The table lists c-axis product of resistivity and mean free path and volume per atom for 18 crystals of space group P4/mmm. All values were calculated with PBEsol in the unnamed code.

| crystal | c-axis product of resistivity and mean free path (×10⁻¹⁶ Ω m²) | volume per atom (Å³) |
|---|---|---|
| CoMoSi4 | 30.68 | 12.459 |
| Al3AuRu2 | 24.72 | 13.928 |
| Al3Cu2Ru | 21.91 | 13.022 |
| Sc2AlGa | 19.39 | 18.437 |
| AlCuPt2 | 16.57 | 13.609 |
| Ti2NiMo | 14.36 | 14.239 |
| AlIr2W | 13.96 | 14.036 |
| ZrHfSiB | 11.64 | 16.453 |
| Y2Sc2O | 11.19 | 20.831 |
| InAg2Ge | 10.84 | 18.605 |
| MgZn2Cu | 10.40 | 14.566 |
| TaAlIr2 | 9.70 | 14.484 |
| LiMg | 9.61 | 19.882 |
| CuIr2W | 8.48 | 13.817 |
| ZnNi | 6.31 | 11.464 |
| CuPt3 | 6.07 | 14.146 |
| NbCo2Ru | 5.51 | 12.504 |
| TiAlW2 | 5.34 | 15.428 |

C-axis product of resistivity and mean free path and volume per atom do not follow each other in any clear way in this set. Compare TaAlIr2 with LiMg. Their c-axis product of resistivity and mean free path values, 9.70 ×10⁻¹⁶ Ω m² and 9.61 ×10⁻¹⁶ Ω m², nearly match. Their volume per atom values, 14.484 Å³ and 19.882 Å³, clearly do not.